### Distance to the site's neighbours and change in volume per atom of germanium-doped crystals

This data set contains 18 germanium-doped crystals. For each, MACE with MACE-MPA-0+D3(BJ) provides the calculated distance to the site's neighbours and change in volume per atom.

```
crystal	crystal structure	defect	mean distance to neighbours (Å)	change in volume (%)
Y3AlN4	R-3m	Ge-doped, cell of 32 atoms	2.62	4.9
AlInCu2O4	C2/m	Ge-doped, cell of 32 atoms	1.97	0.9
LiGa2CuSe4	I-4	Ge-doped, cell of 32 atoms	2.45	0.0
GaIn3TeSe3	P3m1	Ge-doped, cell of 32 atoms	2.68	-1.1
TaAs	I4_1md	Ge-doped, cell of 36 atoms	2.61	0.0
GaIn3O6	R3	Ge-doped, cell of 40 atoms	1.96	-0.1
Mg2Si	antifluorite	Ge-doped, cell of 24 atoms	2.71	0.4
Ca2NCl	R-3m	Ge-doped, cell of 28 atoms	2.72	6.2
GaInO3	R32	Ge-doped, cell of 40 atoms	1.96	0.1
AlGa2As3	Imm2	Ge-doped, cell of 30 atoms	2.44	0.4
CuSbS2	Pnma	Ge-doped, cell of 32 atoms	2.49	0.6
Al2GaInO6	R3	Ge-doped, cell of 40 atoms	1.95	0.1
BiSb3Te3S3	R3m	Ge-doped, cell of 30 atoms	2.61	-1.5
Ga3InSe3S	P3m1	Ge-doped, cell of 32 atoms	2.53	-0.6
BiSbTe2Se	Cm	Ge-doped, cell of 30 atoms	2.92	-1.7
AlGa5AsP5	Pm	Ge-doped, cell of 24 atoms	2.39	-0.3
Ga8Te2Se3S3	P3m1	Ge-doped, cell of 48 atoms	2.60	0.0
Al2AsP	R3m	Ge-doped, cell of 28 atoms	2.45	0.5
```

The distance to the site's neighbours and the change in volume per atom show no clear relation in this table.